## Table: formation energy, density and lattice parameter a for crystals of space group R3m that contain selenium

What follows are 7 crystals of space group R3m that contain selenium with their formation energy, density and lattice parameter a. Every value comes from our own optB88-vdW calculations in CP2K.

```
crystal     formation energy (eV/atom)  density (g/cm³)  a (Å)
TaSeS                           -1.076            7.607  3.409
BiSbTeSe2                       -0.244            6.533  4.284
Sb2TeSe2                        -0.216            5.777  4.217
Ge2BiSbSe5                      -0.284            5.770  4.085
InSe                            -0.527            5.215  4.102
Sc2TeSe2                        -1.614            4.751  3.944
Sc2GeSe4                        -1.329            4.526  3.849
```

The lattice parameter a ranges from 3.409 Å for TaSeS up to 4.284 Å for BiSbTeSe2. The lattice parameter a and the formation energy mostly rise together here, with a few crystals out of step. For Sc2TeSe2 and TaSeS the rule breaks down. The lattice parameter a is 3.944 Å for Sc2TeSe2 and 3.409 Å for TaSeS, while the formation energy is -1.614 eV/atom for Sc2TeSe2 and -1.076 eV/atom for TaSeS, so the formation energy of Sc2TeSe2 is lower. The mean lattice parameter a is 4.195 Å among the 3 crystals that contain antimony and 3.826 Å among the rest.